**Calculated minimum direct gap, electron affinity, ionisation energy and surface energy for films with (100) faces that contain oxygen**

This table gives calculated values of the minimum direct gap, electron affinity, ionisation energy and surface energy for 14 films with (100) faces that contain oxygen, obtained with PBEsol in VASP 6.6.1.

| crystal | crystal structure | film | minimum direct gap (eV) | electron affinity (eV) | ionisation energy (eV) | surface energy (J/m²) |
|---|---|---|---|---|---|---|
| PbO2(100) | Pbcn | 5.1 Å | 0.516 | 6.9 | 7.46 | 1.087 |
| MgZnCdO3(100) | Imm2 | 6.7 Å | 1.097 | 4.5 | 5.59 | 1.071 |
| GaInO3(100) | C2/m | 19.1 Å | 1.778 | 5.0 | 6.69 | 0.501 |
| SrTiO3(100) | I4/mcm | 8.2 Å | 2.425 | 3.8 | 6.21 | 1.134 |
| LaSbO4(100) | Pbcn | 8.1 Å | 2.529 | 4.2 | 6.70 | 1.175 |
| AlInO3(100) | C2/m | 18.9 Å | 2.603 | 4.2 | 6.68 | 0.492 |
| Ta2O5(100) | Pmmn | 5.8 Å | 2.753 | 3.8 | 6.11 | 0.758 |
| HfTiO4(100) | I-4m2 | 5.8 Å | 2.781 | 4.1 | 6.66 | 0.868 |
| BaSrZrTiO6(100) | I-4 | 11.4 Å | 2.882 | 3.2 | 6.05 | 1.109 |
| ZrTiO4(100) | C2/m | 12.2 Å | 3.429 | 3.8 | 7.19 | 0.903 |
| ZrO2(100) | P4_2/nmc | 10.8 Å | 3.442 | 2.4 | 5.80 | 1.180 |
| LiGeBO4(100) | I-4 | 11.3 Å | 3.574 | 3.7 | 7.23 | 1.509 |
| TiGeO4(100) | Imm2 | 7.4 Å | 3.695 | 4.3 | 7.96 | 0.491 |
| MgSiO3(100) | C2/m | 6.2 Å | 5.027 | 2.9 | 7.76 | 0.229 |

Crystals with a larger minimum direct gap tend to have a smaller electron affinity. TiGeO4(100) and SrTiO3(100) run against this tendency. Although the minimum direct gap of TiGeO4(100) is larger, 3.695 eV as against 2.425 eV, its electron affinity (4.3 eV) is larger than that of SrTiO3(100) (3.8 eV). MgSiO3(100) has the largest minimum direct gap in the table (5.027 eV). The smallest minimum direct gap is found for PbO2(100) (0.516 eV).